The table lists the effective electron mass and band gap of 6 crystals of space group I-4 that contain oxygen, calculated with PBE in SIESTA 5.4.2. All calculations used structures previously relaxed with PBEsol. The mean atomic mass in the table was obtained directly from the formula and not from the calculations.

| crystal | electron mass (mₑ) | band gap (eV) | mean atomic mass (u) |
|---|---|---|---|
| Hf2SiGeO8 | 1.224 | 4.5 | 49 |
| ZrHfGe2O8 | 0.845 | 4.0 | 45 |
| MgZn4O5 | 0.203 | 1.4 | 37 |
| LiAuRe2O8 | 0.763 | 1.3 | 59 |
| AgAuRe2O8 | 0.852 | 1.3 | 67 |
| CuAuRe2O8 | 1.051 | 0.9 | 63 |

The data showed a general tendency for the band gap to be smaller where the mean atomic mass was higher. Against this tendency, the mean atomic mass of Hf2SiGeO8 (49 u) exceeded that of MgZn4O5 (37 u), while the band gap of Hf2SiGeO8, at 4.5 eV, was larger than that of MgZn4O5, at 1.4 eV. Grouping the crystals showed a mean band gap of 1.2 eV for the 3 that contain rhenium, against 3.3 eV for all others.

It should be kept in mind that such calculations did not determine whether each of these crystals can be made, as some are purely hypothetical.